**Survey of mean nearest-neighbour distance, density and band gap across crystals of space group I4_1/a that contain oxygen**

The table below lists the mean nearest-neighbour distance, density and band gap of 17 crystals of space group I4_1/a that contain oxygen, calculated with HSE06 in the unnamed code. Unlike the other columns, the mean atomic mass is not a result of the calculations but is obtained from the formula of each crystal.

```
crystal,mean nearest-neighbour distance (Å),mean atomic mass (u),density (g/cm³),band gap (eV)
ScVO4,1.79,26.65,4.26,4.1
MgMoO4,1.84,30.71,4.64,3.9
CaMoO4,1.88,33.34,4.22,5.1
ScNbO4,1.92,33.64,5.14,5.0
YVO4,1.82,33.97,4.80,4.5
ZrGeO4,1.83,37.98,6.07,5.8
YNbO4,1.94,40.97,5.53,5.6
NbO2,1.95,41.63,5.95,1.5
LaVO4,1.84,42.31,5.25,4.8
LuVO4,1.81,48.32,7.05,4.3
LaNbO4,1.96,49.30,5.80,5.9
HfGeO4,1.83,52.52,8.46,6.2
BiVO4,1.83,53.99,7.08,3.4
LuNbO4,1.94,55.31,7.70,5.5
LuSbO4,1.95,60.12,8.23,4.3
NbBiO4,1.96,60.98,7.58,4.1
LuBiO4,2.05,74.66,9.74,2.5
```

- Among the crystals in the table, LuBiO4 has the highest density, at 9.74 g/cm³, and CaMoO4 has the lowest density, at 4.22 g/cm³.
- The data suggest a general tendency: where the density is higher, the mean atomic mass is usually higher too.
- One departure from the trend concerns ZrGeO4 and LaVO4. With 6.07 g/cm³ against 5.25 g/cm³, ZrGeO4 has the higher density, but its mean atomic mass (37.98 u) is lower than that of LaVO4 (42.31 u).
- Since the volume per atom of LaVO4, 13.38 Å³, exceeds that of ZrGeO4, 10.39 Å³, the density of LaVO4 is lower despite its heavier atoms.
- The comparison of HfGeO4 with NbBiO4 gives a further exception. With 8.46 g/cm³, the density of HfGeO4 is higher than the 7.58 g/cm³ of NbBiO4, whereas the mean atomic mass of HfGeO4, at 52.52 u, is lower than that of NbBiO4, at 60.98 u.
- The atoms of NbBiO4 take up more room than those of HfGeO4, at 13.35 Å³ against 10.31 Å³ per atom. This is why NbBiO4 has the lower density although its atoms are heavier.
- In the sequence ScNbO4 5.14 g/cm³, YNbO4 5.53 g/cm³, LaNbO4 5.80 g/cm³, only one element changes, descending one group of the periodic table, and each step raises the density.
- Taking separately the 4 crystals that contain lutetium, one finds a mean density of 8.18 g/cm³ for them and of 5.75 g/cm³ for the rest.